Calculations with MS1, run in VASP, gave the densities of states near the Fermi level of 11 crystals of three elements, which are listed in the table. Structural relaxation had been carried out earlier with r2SCAN, and the relaxed structures were used as given. No calculation was needed for the mean atomic mass, which followed from the formula.

| crystal | structure | mean atomic mass (u) | DOS within 0.2 eV of the Fermi level (states/eV per atom) |
|---|---|---|---|
| Ta2NbC3 | P-3m1 | 81.8 | 0.31 |
| HfTaIr6 | Fm-3m | 189.1 | 0.51 |
| HfVIr6 | Fm-3m | 172.8 | 0.53 |
| SrCuO2 | Cmcm | 45.8 | 0.17 |
| HfFeIr6 | Fm-3m | 173.5 | 1.01 |
| HfTiIr6 | Fm-3m | 172.5 | 0.72 |
| HfNbIr6 | Fm-3m | 178.1 | 0.52 |
| Sr2MnO3 | Immm | 46.4 | 0.13 |
| TiCoGe | P-62m | 59.8 | 0.46 |
| SrCu3O4 | P4/mmm | 42.8 | 0.24 |
| SrNi3O4 | P4/mmm | 41.0 | 0.39 |

The density of states near the Fermi level and the mean atomic mass mostly rose together: crystals with a higher density of states near the Fermi level generally showed a higher mean atomic mass. HfTiIr6 did not follow this tendency. Its density of states near the Fermi level was higher than that of HfTaIr6 (0.72 states/eV per atom against 0.51 states/eV per atom), yet its mean atomic mass was lower, at 172.5 u against 189.1 u. Of the crystals in the table, HfFeIr6 had the highest density of states near the Fermi level, at 1.01 states/eV per atom, and Sr2MnO3 the lowest density of states near the Fermi level, at 0.13 states/eV per atom.